**Point defects in crystals that contain yttrium: maximum shift of a host atom and outward shift of the neighbours**

The table below lists the maximum shift of a host atom and outward shift of the neighbours of 10 point defects in crystals that contain yttrium. All values were calculated with CHGNet 0.3.0 in the chgnet package.

| crystal | crystal structure | defect | max. shift of a host atom (Å) | mean outward shift of neighbours (Å) |
|---|---|---|---|---|
| YAgF4 | R-3m | F vacancy (1-fold site), cell of 23 atoms | 1.254 | 0.41 |
| Y2ScAlN4 | P-42m | Sc vacancy, cell of 31 atoms | 0.496 | 0.50 |
| YAl3O6 | C2/m | Al vacancy (6-fold site), cell of 29 atoms | 0.416 | 0.24 |
| YSc4N5 | C2/m | Sc vacancy (site 2 of 2), cell of 29 atoms | 0.243 | 0.19 |
| Y2Sc3N5 | R-3m | Sc vacancy (site 2 of 2), cell of 29 atoms | 0.198 | 0.20 |
| YWO4 | Cmmm | W-on-Y antisite, cell of 24 atoms | 0.193 | -0.15 |
| Y2Sc2AlPN4 | Imm2 | Y vacancy (site 2 of 2), cell of 29 atoms | 0.172 | 0.14 |
| YSc2InN4 | P2/m | In vacancy, cell of 31 atoms | 0.159 | 0.14 |
| Y2Sc2InN5 | R3m | Sc-on-Y antisite (site 1 of 2), cell of 30 atoms | 0.101 | -0.09 |
| YSc5N6 | P2/m | Y-on-Sc antisite (site 1 of 3), cell of 24 atoms | 0.073 | 0.07 |

The largest outward shift of the neighbours in the table was found for the Sc vacancy in Y2ScAlN4 (0.50 Å), the smallest for the W-on-Y antisite in YWO4 (-0.15 Å). On the whole, the maximum shift of a host atom increased with the outward shift of the neighbours, so that crystals with a larger outward shift of the neighbours mostly had a larger maximum shift of a host atom. An exception to this tendency was the In vacancy in YSc2InN4: its outward shift of the neighbours was larger than that of the W-on-Y antisite in YWO4 (0.14 Å against -0.15 Å), yet its maximum shift of a host atom was smaller (0.159 Å against 0.193 Å). The 3 crystals that contain aluminium had a mean outward shift of the neighbours of 0.29 Å, against 0.11 Å for the others.